**Crystals of space group P422: formation energy and lattice parameter a**

For 6 crystals of space group P422, the following table gives the formation energy and lattice parameter a as calculated with PBE in the unnamed plane-wave code.

| crystal | formation energy (eV/atom) | a (Å) |
|---|---|---|
| NiPtRh2Pb8 | -0.035 | 6.893 |
| TaWTe8 | -0.094 | 6.641 |
| In8NiAg3 | -0.043 | 6.861 |
| TaWSe8 | -0.338 | 6.009 |
| TaWS8 | -0.372 | 5.552 |
| In8Ni3Ag | -0.077 | 6.585 |

If you sort the crystals by formation energy, the lattice parameter a generally climbs along with it, if not at every single step. Not all crystals follow this pattern. The formation energy is higher for In8Ni3Ag (-0.077 eV/atom) than for TaWTe8 (-0.094 eV/atom), whereas the lattice parameter a of In8Ni3Ag (6.585 Å) is smaller than that of TaWTe8 (6.641 Å).